## Results for point defects in crystals that contain zirconium: density of states near the Fermi level, distance to the site's neighbours and change in volume per atom

This table gives the density of states near the Fermi level, distance to the site's neighbours and change in volume per atom for 19 point defects in crystals that contain zirconium. The values come from calculations with PBE, done in GPAW 26.7.0.

```
crystal     crystal structure                                            defect  DOS within 0.4 eV of the Fermi level (states/eV per atom)  mean distance to neighbours (Å)  change in volume (%)
Zr2Hf3C5                 R-3m                        Nb-doped, cell of 30 atoms                                                       0.17                           2.2862                -0.883
ZrC                 rock salt                        Ta-doped, cell of 32 atoms                                                       0.17                           2.2884                -1.035
Zr4C3N                  Pm-3m                         F-doped, cell of 32 atoms                                                       0.21                           2.4800                 0.557
ZrHfN2                  P-6m2                                             25% C                                                       0.26                           2.2852                 2.032
ZrTa4C5                  R-3m                        Na-doped, cell of 40 atoms                                                       0.28                           2.3857                 0.127
Zr3Hf2N5                 C2/m                                             20% C                                                       0.29                           2.2771                 1.628
Zr2HfN3                 P-3m1                                            25% Nb                                                       0.29                           2.2393                -2.083
ZrNbC2                   R-3m                                            25% Sc                                                       0.30                           2.3245                -0.632
ZrHfH4                   C2/m                                           6.25% F                                                       0.30                           2.2171                 3.501
ZrN                 rock salt                         C-doped, cell of 32 atoms                                                       0.32                           2.2821                 0.488
Zr2Hf5N7                 C2/m                                           14.3% O                                                       0.33                           2.3515                 0.293
ZrTaCN                    R3m  25% Nb, +4.5% biaxial strain in the (0001) plane                                                       0.35                           2.3054                 0.089
ZrHfCo4Si4             P4/mmm                                            25% Al                                                       0.41                           2.4059                 3.905
ZrTiSi2Ge2                 C2                                            25% Al                                                       0.45                           2.8460                 1.749
Zr4Co7Ge6               Im-3m                                          12.5% Hf                                                       0.53                           2.8049                -0.136
ZrW2              cubic Laves                                          12.5% Sc                                                       0.54                           3.2039                -0.091
ZrCo6Ge6               P6/mmm                        Bi-doped, cell of 39 atoms                                                       0.76                           2.5758                 2.260
YZr2Ti                   P3m1                                          16.7% Lu                                                       1.33                           3.2093                 1.855
ZrV2              cubic Laves                        Cr-doped, cell of 24 atoms                                                       1.73                           2.5019                -0.503
```

The distance to the site's neighbours is almost equal for F-doped Zr4C3N (2.4800 Å) and Cr-doped ZrV2 (2.5019 Å). The density of states near the Fermi level, however, is 0.21 states/eV per atom for F-doped Zr4C3N and 1.73 states/eV per atom for Cr-doped ZrV2. Most crystals with a larger distance to the site's neighbours also have a higher density of states near the Fermi level. The rule is not strict. F-doped Zr4C3N does not fit the pattern when set beside C-doped ZrN. Its distance to the site's neighbours is larger (2.4800 Å against 2.2821 Å). Its density of states near the Fermi level is lower (0.21 states/eV per atom against 0.32 states/eV per atom).